Calculated data: Poisson's ratio, mean nearest-neighbour distance and density of 14 crystals that contain zinc. Method: MACE-MPA-0. Program: MACE 0.3.16. The mean atomic mass is given for reference. It follows directly from the formula.

```
crystal          structure  mean atomic mass (u)  Poisson's ratio  mean nearest-neighbour distance (Å)  density (g/cm³)
Na4ZnAsP               R3m                 37.61             0.30                                 2.65            2.404
MgZn5TeSe3S2            Pm                 64.99             0.31                                 2.44            4.494
Mg3ZnGe2O8            R-3m                 29.40             0.27                                 1.89            4.600
MgZnSiGeO6              R3                 28.64             0.29                                 1.86            4.920
Zn4CdO5                R3m                 45.39             0.37                                 2.01            5.691
MgZnGeSnO6              R3                 37.70             0.31                                 1.98            5.707
MgZnGa2In2O8            Pm                 41.91             0.33                                 2.01            5.729
MgHf2ZnO6               R3                 54.27             0.34                                 2.05            7.603
CaZnPt3O8              R3m                 62.98             0.38                                 2.07            8.133
La2ZnGaNi8           P-6m2                 73.54             0.32                                 2.53            8.144
ZnFeCo2             P4/mmm                 59.77             0.28                                 2.47            8.314
ZnAlAu        half-Heusler                 96.44             0.41                                 2.63            8.559
Zn8Ag7Au             Pm-3m                 92.19             0.40                                 2.75            9.519
ScZnAu6                 Cm                161.52             0.43                                 2.90           15.073
```

A higher mean atomic mass mostly goes with a larger mean nearest-neighbour distance in this table. An example that breaks the trend is CaZnPt3O8, whose mean atomic mass of 62.98 u is higher than the 37.61 u of Na4ZnAsP, but whose mean nearest-neighbour distance of 2.07 Å is smaller than the 2.65 Å of Na4ZnAsP.